The table reports density, band gap and mean nearest-neighbour distance for 11 crystals with the zinc-blende structure. These values were not measured but calculated, with MS2 in GPAW 26.7.0. No calculation is required for the mean atomic mass, which is determined by the formula.

| crystal | density (g/cm³) | band gap (eV) | mean atomic mass (u) | mean nearest-neighbour distance (Å) |
|---|---|---|---|---|
| AgSe | 6.129 | 0.00 | 93.42 | 2.543 |
| TaC | 11.579 | 0.00 | 96.48 | 2.079 |
| InN | 6.880 | 0.00 | 64.41 | 2.161 |
| AgTe | 6.596 | 0.00 | 117.73 | 2.680 |
| TiGe | 4.117 | 0.23 | 60.25 | 2.508 |
| TiC | 3.785 | 0.61 | 29.94 | 2.043 |
| AgBr | 5.135 | 1.35 | 93.89 | 2.702 |
| CuI | 5.892 | 1.42 | 95.22 | 2.593 |
| SiC | 3.205 | 1.67 | 20.05 | 1.890 |
| AlP | 2.345 | 2.00 | 28.98 | 2.371 |
| AlN | 3.244 | 3.63 | 20.49 | 1.896 |

An inverse relation between band gap and density is seen: the crystals with a larger band gap mostly show a lower density. One deviation is seen for CuI compared with TiGe: the band gap is larger for CuI (1.42 eV) than for TiGe (0.23 eV), whereas the density of CuI (5.892 g/cm³) is higher than that of TiGe (4.117 g/cm³).